The table lists defect formation energy, gap between filled and empty levels and maximum shift of a host atom for 9 point defects in crystals that contain gallium. All values were calculated with r2SCAN in the unnamed code.

```
crystal        crystal structure                                               defect  defect formation energy (eV)  gap between filled and empty levels (eV)  max. shift of a host atom (Å)
Sc2GaInN4                   R-3m  N vacancy (next to 3 Ga and 3 Sc), cell of 31 atoms                         3.625                                      0.00                            0.0
Ga2In4As3P3                   Cm    Ga-on-In antisite (site 4 of 4), cell of 36 atoms                        -0.243                                      0.64                            0.2
Al2Ga2SbAs3                 Amm2                  As-on-Sb antisite, cell of 48 atoms                        -0.858                                      0.83                            0.2
AlGa2In3N6                    Cm    Ga-on-In antisite (site 1 of 3), cell of 36 atoms                        -1.315                                      1.14                            0.2
K2Ga3                     I4/mmm           Ga vacancy (4-fold site), cell of 29 atoms                         1.068                                      0.00                            0.2
Sc8Al2GaInN12                P-1            N vacancy (site 1 of 6), cell of 23 atoms                         2.992                                      0.00                            0.3
GaInS2                         –    S vacancy (next to 3 In), sheet, cell of 35 atoms                         2.086                                      1.49                            0.3
Ga2AsP                        Pm            P vacancy (site 2 of 3), cell of 23 atoms                         3.563                                      0.00                            0.3
GaIn4P5                      R3m                    In interstitial, cell of 31 atoms                         3.102                                      0.00                            1.2
```

The defect formation energy and the gap between filled and empty levels tend to move in opposite directions. Crystals with a higher defect formation energy mostly have a smaller gap between filled and empty levels. The S vacancy in GaInS2 and the Ga-on-In antisite in Ga2In4As3P3 form an exception. The S vacancy in GaInS2 has a higher defect formation energy (2.086 eV against -0.243 eV). Its gap between filled and empty levels is larger all the same (1.49 eV against 0.64 eV). Defects are treated as neutral. The reference for exchanged atoms is the pure elements.